Listed below are 8 crystals that contain germanium together with their minimum direct gap and effective electron mass. Each value is the result of a PBEsol+D3 calculation performed in SIESTA 5.4.2. All calculations were performed on structures that had been relaxed beforehand with r2SCAN.

\begin{tabular}{lrrr}
\hline
crystal & structure & minimum direct gap (eV) & electron mass (mₑ) \\
\hline
SiGe2SnO8 & C2/m & 1.709 & 0.3 \\
Si3GeO8 & C2 & 4.857 & 0.7 \\
Ga8GeSnO16 & P-1 & 2.044 & 0.3 \\
Ga2GeS & I-42d & 0.793 & 0.1 \\
Mg2Ge2N3Cl3 & R3 & 1.675 & 0.4 \\
Ga2In2GeO8 & C2/m & 1.422 & 0.2 \\
Zn2Ge2N3Cl3 & R3 & 1.140 & 0.2 \\
Hg2Ge2N3Cl3 & R3 & 0.379 & 0.1 \\
\hline
\end{tabular}

Averaged over the 4 crystals that contain oxygen, the effective electron mass is 0.4 mₑ. For the others, the average is 0.2 mₑ. A larger effective electron mass mostly goes together with a larger minimum direct gap in this table. One departure from the trend concerns Mg2Ge2N3Cl3 and Ga8GeSnO16. With an effective electron mass of 0.4 mₑ, Mg2Ge2N3Cl3 lies above Ga8GeSnO16 at 0.3 mₑ, but its minimum direct gap, 1.675 eV, is smaller than that of Ga8GeSnO16, 2.044 eV.